Each of the 7 films with (010) faces below appears with its electron affinity, ionisation energy and band gap, computed with PBEsol in GPAW 26.7.0. All calculations use structures relaxed beforehand with PBE.

| crystal | crystal structure | film | electron affinity (eV) | ionisation energy (eV) | band gap (eV) |
|---|---|---|---|---|---|
| Ge2Sb2Te5(010) | Cm | 6.1 Å | 3.77 | 4.5 | 0.74 |
| Al2Ga2AsN3(010) | Cm | 5.1 Å | 4.15 | 5.3 | 1.12 |
| GaIn2Sb2As(010) | Cm | 4.5 Å | 3.64 | 4.9 | 1.21 |
| TiSnO4(010) | Cmmm | 10.1 Å | 5.86 | 7.2 | 1.32 |
| HfTiO4(010) | P2_1/m | 7.3 Å | 3.98 | 7.4 | 3.43 |
| SiO2(010) | Pna2_1 | 10.7 Å | 3.86 | 7.9 | 3.99 |
| PbF2(010) | Pnma | 7.8 Å | 2.20 | 6.5 | 4.33 |

In general, a larger band gap goes with a higher ionisation energy in this table, though not in every case. For PbF2(010) and HfTiO4(010), the tendency is reversed. Although PbF2(010) has the larger band gap (4.33 eV against 3.43 eV), its ionisation energy of 6.5 eV is lower than that of HfTiO4(010), 7.4 eV. The band gap ranges from 0.74 eV for Ge2Sb2Te5(010) to 4.33 eV for PbF2(010).